Below are the volume per atom and density of 19 crystals of space group P2/m. None of these values is measured: each was calculated with PET-MAD-S 1.6+D3(BJ), using UPET.

\begin{tabular}{lrr}
\hline
crystal & volume per atom (Å³) & density (g/cm³) \\
\hline
MgPb3I8 & 40.46 & 5.7 \\
BiSbTeSeS & 28.85 & 6.6 \\
ScAgBr4 & 28.34 & 4.6 \\
Sb4Se3S3 & 25.95 & 5.2 \\
GeSn3Se8 & 25.26 & 5.8 \\
ZrHf3Se8 & 25.18 & 6.9 \\
ZrPtSe4 & 23.29 & 7.2 \\
ZrSnS4 & 23.00 & 4.1 \\
HfSnS4 & 22.72 & 5.2 \\
ZrHfS4 & 22.55 & 4.9 \\
Na3Li3I2Cl4 & 22.07 & 3.0 \\
PtSnS4 & 20.72 & 5.9 \\
W2Se3S & 20.08 & 8.8 \\
Mo2Se3S & 20.02 & 6.4 \\
W2SeS3 & 18.67 & 8.0 \\
YSc2GaN4 & 11.69 & 5.4 \\
Zr3SiO8 & 11.50 & 5.2 \\
GaAgH4O4 & 9.02 & 4.5 \\
Si3GeO8 & 8.10 & 4.9 \\
\hline
\end{tabular}

At the top of the range for volume per atom is MgPb3I8, with 40.46 Å³. At the bottom is Si3GeO8, with 8.10 Å³. No clear trend links the volume per atom to the density in these results. To obtain the density in g/cm³, divide the mean atomic mass in u by the volume per atom in Å³, then multiply by 1.6605. The 3 crystals that contain oxygen have a mean volume per atom of 9.54 Å³, compared with 23.68 Å³ for the others.